Volume per atom, density of states near the Fermi level, density and formation energy for a set of crystals of space group R3m

Here you will find 12 crystals of space group R3m with their volume per atom, density of states near the Fermi level, density and formation energy, each value calculated using PBE as implemented in CP2K.

```
crystal     volume per atom (Å³)  DOS within 0.2 eV of the Fermi level (states/eV per atom)  density (g/cm³)  formation energy (eV/atom)
Ga2CO                       12.9                                                      0.131              5.4                      -0.433
SiGe2Sn                     26.0                                                      0.055              4.7                       0.098
Zr2CN                       16.0                                                      0.396              5.4                      -0.945
Ti5AlRuC3                   12.8                                                      0.444              5.2                      -0.743
AlIn4As2N3                  19.7                                                      0.178              5.7                       0.044
GeSnPbC                     23.4                                                      0.440              7.3                       0.761
Ti4C3                       11.7                                                      0.412              4.6                      -0.806
Ge2SnPb                     31.9                                                      0.120              6.1                       0.142
Si3Ge5Pb2                   26.3                                                      0.128              5.4                       0.210
CdSnP2                      26.9                                                      0.139              4.5                      -0.019
Ta4Ge3                      17.4                                                      0.809             12.9                       0.095
Zr3N2                       14.8                                                      0.739              6.8                      -1.372
```

By and large, the volume per atom and the formation energy rise together here: where the volume per atom is larger, the formation energy is usually higher too. The trend does not hold for CdSnP2 compared with GeSnPbC. Although CdSnP2 has the larger volume per atom, 26.9 Å³ against 23.4 Å³, its formation energy of -0.019 eV/atom is lower than the 0.761 eV/atom of GeSnPbC. The same kind of exception appears for Zr2CN and Ga2CO. The volume per atom of Zr2CN is larger (16.0 Å³ against 12.9 Å³ for Ga2CO), and still its formation energy is lower, with -0.945 eV/atom compared with -0.433 eV/atom.

PBE usually gives volumes slightly larger than measured, and so densities slightly too low.